Comparing crystals of three elements by maximum atomic spin moment and Fermi velocity

Below are 12 crystals of three elements with their maximum atomic spin moment and Fermi velocity, as calculated in SIESTA 5.4.2 with AM05. These calculations start from structures that had already been relaxed with PBEsol.

\begin{tabular}{lrrr}
\hline
crystal & structure & max. spin moment of an atom (μB) & mean Fermi velocity (×10⁵ m/s) \\
\hline
Fe2PI & R-3m & 1.019 & 1.989 \\
Co2WSi & Heusler & 0.341 & 2.009 \\
Mn2PI & R-3m & 2.649 & 2.349 \\
FeCoPd & P3m1 & 2.692 & 2.355 \\
Co2PdPt & Pmmm & 1.816 & 3.003 \\
FeCo2Ni & I4/mmm & 2.449 & 3.046 \\
Al2CoRh & P4/mmm & 0.000 & 3.131 \\
TaCrC2 & R-3m & 1.630 & 3.547 \\
CrCuTe2 & P-3m1 & 3.338 & 4.386 \\
Fe2PdPt & Pmmm & 2.866 & 4.478 \\
MnInNi2 & Heusler & 3.527 & 4.584 \\
Mn2PdPt & Pmmm & 3.813 & 5.283 \\
\hline
\end{tabular}

There is a rough trend that the maximum atomic spin moment is larger where the Fermi velocity is higher. Al2CoRh and Mn2PI go the other way. Although the Fermi velocity of Al2CoRh (3.131 ×10⁵ m/s) is higher than that of Mn2PI (2.349 ×10⁵ m/s), the maximum atomic spin moment of Al2CoRh (0.000 μB) is smaller than that of Mn2PI (2.649 μB). Crystals that contain platinum (3 of them) have a mean Fermi velocity of 4.255 ×10⁵ m/s, compared with 3.044 ×10⁵ m/s for the others.